### Crystals that contain vanadium: calculated mean nearest-neighbour distance, density of states near the Fermi level and density

Using MS-B86bl as implemented in VASP 6.6.1, we computed the mean nearest-neighbour distance, density of states near the Fermi level and density of 7 crystals that contain vanadium. The table below summarizes these values. The column for mean atomic mass is derived from each formula and does not depend on the calculations.

| crystal | structure | mean nearest-neighbour distance (Å) | DOS within 0.2 eV of the Fermi level (states/eV per atom) | density (g/cm³) | mean atomic mass (u) |
|---|---|---|---|---|---|
| V2O3 | R-3c | 1.9923 | 0.352 | 4.84 | 30.0 |
| VMn3 | Cu3Au type | 2.5105 | 1.371 | 8.01 | 53.9 |
| VCo | CsCl type | 2.5026 | 0.586 | 7.56 | 54.9 |
| VCo3 | Cu3Au type | 2.4600 | 0.588 | 8.98 | 56.9 |
| HfTaVC3 | Imm2 | 2.1848 | 0.377 | 11.37 | 74.4 |
| VRu3 | Cu3Au type | 2.6693 | 1.133 | 10.93 | 88.5 |
| VW | Fd-3m | 2.6641 | 0.914 | 13.39 | 117.4 |

The values of the density span from 4.84 g/cm³, found for V2O3, to 13.39 g/cm³, found for VW. As a rule, though not without exceptions, a higher density goes along with a higher mean atomic mass in this set. The trend does not hold for VMn3 and VCo. Although the density of VMn3, 8.01 g/cm³, is higher than that of VCo, 7.56 g/cm³, its mean atomic mass is lower, at 53.9 u against 54.9 u. Although the atoms of VCo are heavier, it is the less dense of the two, because they take up more room, with a volume per atom of 12.1 Å³ against 11.2 Å³ for VMn3.